Calculated change in volume per atom and substitution energy for germanium-doped crystals

We ran HSE06 calculations in the unnamed code for 9 germanium-doped crystals, and the table shows the resulting change in volume per atom and substitution energy.

```
crystal   crystal structure                      defect  change in volume (%)  substitution energy (eV)
LiTaO3                  R3c  Ge-doped, cell of 40 atoms                 4.805                      9.67
Mg2Pd3Si               R-3m  Ge-doped, cell of 24 atoms                 0.917                      0.30
Nb5Si3             P6_3/mcm  Ge-doped, cell of 32 atoms                 0.424                      0.25
AlPt3            Cu3Au type  Ge-doped, cell of 32 atoms                 0.354                      1.67
Ga2Mo2C            P6_3/mmc  Ge-doped, cell of 40 atoms                -0.292                      0.04
SnPb3Se4             Pmn2_1  Ge-doped, cell of 32 atoms                -0.616                      0.99
InPt7                 Fm-3m  Ge-doped, cell of 32 atoms                -0.732                      0.48
ScPd6Sb              P4/mmm  Ge-doped, cell of 32 atoms                -0.960                      0.31
In2Pt          antifluorite  Ge-doped, cell of 24 atoms                -1.192                      0.55
```

If you compare change in volume per atom with substitution energy row by row, no consistent trend shows up. The highest substitution energy in this set belongs to Ge-doped LiTaO3 (9.67 eV). The lowest belongs to Ge-doped Ga2Mo2C (0.04 eV). Defect energies are given for neutral defects, with atoms exchanged with the pure elements.